### Calculated density of states near the Fermi level and substitution energy of nitrogen-doped crystals

Below are 14 nitrogen-doped crystals with their density of states near the Fermi level and substitution energy. All values are calculated, with r2SCAN in VASP.

```
crystal     crystal structure                     defect  DOS within 0.4 eV of the Fermi level (states/eV per atom)  substitution energy (eV)
PaSO             half-Heusler  N-doped, cell of 24 atoms                                                      1.247                    −3.284
MoSi5C6                    Cm  N-doped, cell of 36 atoms                                                      0.179                    −2.072
Sc2C                CdI2 type  N-doped, cell of 27 atoms                                                      0.763                    −2.537
NbSi2C3                  P3m1  N-doped, cell of 24 atoms                                                      0.328                    −1.590
VC                  rock salt  N-doped, cell of 32 atoms                                                      0.527                    −1.321
IrO2                     Pa-3  N-doped, cell of 24 atoms                                                      0.554                     1.937
ScS                 rock salt  N-doped, cell of 32 atoms                                                      0.508                     0.451
SrPd3O4                 Pm-3n  N-doped, cell of 32 atoms                                                      0.284                     3.219
Nb4O5                P4_2/nmc  N-doped, cell of 36 atoms                                                      0.327                     2.887
Si2GeC                   Pmm2  N-doped, cell of 32 atoms                                                      0.194                     0.229
Ti3AlC                  Pm-3m  N-doped, cell of 35 atoms                                                      0.660                    −1.779
Zr3NbC4                  R-3m  N-doped, cell of 32 atoms                                                      0.227                    −2.245
Sr3AlO                  Pm-3m  N-doped, cell of 40 atoms                                                      0.682                     4.182
Sr2Sc2As2C              P-6m2  N-doped, cell of 28 atoms                                                      0.264                    −2.657
```

The density of states near the Fermi level ranges from 0.179 states/eV per atom for N-doped MoSi5C6 to 1.247 states/eV per atom for N-doped PaSO. Sorting the crystals by substitution energy does not bring their density of states near the Fermi level into any recognisable order. I split the table into the 3 crystals that contain silicon and the others. The mean density of states near the Fermi level is 0.234 states/eV per atom for the first group and 0.549 states/eV per atom for the second.